**Point defects in crystals that contain silicon: calculated defect formation energy and maximum shift of a host atom**

Using MACE at the MACE-MPA-0 level, we calculated the defect formation energy and maximum shift of a host atom of 13 point defects in crystals that contain silicon. The results are tabulated below.

```
crystal    crystal structure                                             defect  defect formation energy (eV)  max. shift of a host atom (Å)
Si8GeSn3                  Cm  Sn-on-Si antisite (site 4 of 8), cell of 36 atoms                           0.1                           0.18
Mg2SiGeO6                 R3  Ge-on-Mg antisite (site 2 of 2), cell of 40 atoms                           5.4                           0.13
WSiGe                   I4mm                 W-on-Ge antisite, cell of 27 atoms                           1.5                           0.08
SiGe                    R-3m                Si-on-Ge antisite, cell of 64 atoms                           0.0                           0.04
Si7Sn                  P-43m                Si-on-Sn antisite, cell of 64 atoms                          -0.7                           0.18
LiGaSiO4                C2/m                   H interstitial, cell of 29 atoms                           0.8                           0.47
TaWSi4                  Cmmm                        W vacancy, cell of 35 atoms                           3.2                           0.03
Si9Sn                    R3m  Sn-on-Si antisite (site 1 of 9), cell of 30 atoms                          -0.2                           0.21
Si8Ge3Sn                  Cm                   O interstitial, cell of 25 atoms                          -2.7                           0.44
Si4Ge3C                 Amm2                   H interstitial, cell of 33 atoms                          -0.7                           1.09
SiO2                      P1                   H interstitial, cell of 25 atoms                           2.2                           0.02
Mg2Si           antifluorite                   O interstitial, cell of 25 atoms                          -3.7                           0.35
Ni3W2Si             P6_3/mmc                       Ni vacancy, cell of 35 atoms                           1.4                           0.15
```

As a rule, though not in every case, the maximum shift of a host atom is smaller where the defect formation energy is higher. For the H interstitial in LiGaSiO4 and the Si-on-Sn antisite in Si7Sn the pattern is reversed: the H interstitial in LiGaSiO4 has the higher defect formation energy (0.8 eV vs -0.7 eV) but the larger maximum shift of a host atom (0.47 Å vs 0.18 Å). In terms of maximum shift of a host atom, the extremes are the H interstitial in Si4Ge3C (1.09 Å) and the H interstitial in SiO2 (0.02 Å).

Only neutral defects are considered, and atoms added or removed are exchanged with the pure elements.